The following table gives density and mean nearest-neighbour distance for 9 crystals that contain palladium. The values were obtained from LAK calculations performed with VASP. Mean atomic mass is included as a quantity fixed by the formula, independent of the calculations.

| crystal | density (g/cm³) | mean atomic mass (u) | mean nearest-neighbour distance (Å) |
|---|---|---|---|
| Na2PdO6 (R-3) | 4.06 | 28 | 1.706 |
| Rb2PdCl4 (P4/mmm) | 3.09 | 60 | 2.640 |
| YPd2Si2 (I4/mmm) | 6.80 | 72 | 2.553 |
| NiPdGe2 (Pmn2_1) | 8.28 | 78 | 2.450 |
| NiPd2RuGe2 (P-4m2) | 9.37 | 86 | 2.457 |
| PdPt3Si4 (Pm) | 10.84 | 100 | 2.433 |
| In3Pd8Sn (P-6m2) | 10.09 | 110 | 2.750 |
| In3Pd8Sb (P-6m2) | 10.05 | 110 | 2.759 |
| Pd2SnBi (P-6m2) | 9.65 | 135 | 2.849 |

A higher mean atomic mass is, for the most part, accompanied by a higher density. The tendency does not hold for Pd2SnBi and PdPt3Si4. Although Pd2SnBi has a higher mean atomic mass (135 u, against 100 u for PdPt3Si4), its density of 9.65 g/cm³ is lower than the 10.84 g/cm³ of PdPt3Si4. The lower density of Pd2SnBi relative to PdPt3Si4 arises despite its heavier atoms. The explanation lies wholly in the space each atom occupies: 23.244 Å³ for Pd2SnBi and 15.396 Å³ for PdPt3Si4. Of all entries, the density is highest for PdPt3Si4, at 10.84 g/cm³, and lowest for Rb2PdCl4, at 3.09 g/cm³.